# Volume per atom and density for a set of crystals that contain nitrogen

We calculated the volume per atom and density for 8 crystals that contain nitrogen using PBE in the unnamed plane-wave code, and the results are gathered in the table. The mean atomic mass is not a calculated result. It follows directly from the chemical formula.

```
crystal,structure,volume per atom (Å³),density (g/cm³),mean atomic mass (u)
Ti2NbN3,C2/m,10.0,6.4,38.4
TaMoN2,R-3m,10.5,12.0,76.2
HfVCN,R3m,10.5,10.1,63.9
HfTi2Ta2NbN6,Pmm2,10.6,10.6,67.8
NbCr2WN2,P4mm,11.0,10.3,68.1
HfTa2Nb3N6,Cm,11.0,11.4,75.3
Hf2NbN3,I4/mmm,11.5,11.8,82.0
Hf3RuN2,Cc,14.3,12.9,110.8
```

There is a general tendency for a larger volume per atom to go with a higher mean atomic mass. Do not expect it to hold for every pair. NbCr2WN2 runs against this trend. Its volume per atom is larger than that of TaMoN2 (11.0 Å³ against 10.5 Å³), yet its mean atomic mass is lower (68.1 u against 76.2 u). At 14.3 Å³, Hf3RuN2 tops the table in volume per atom, while Ti2NbN3 sits at the bottom with 10.0 Å³.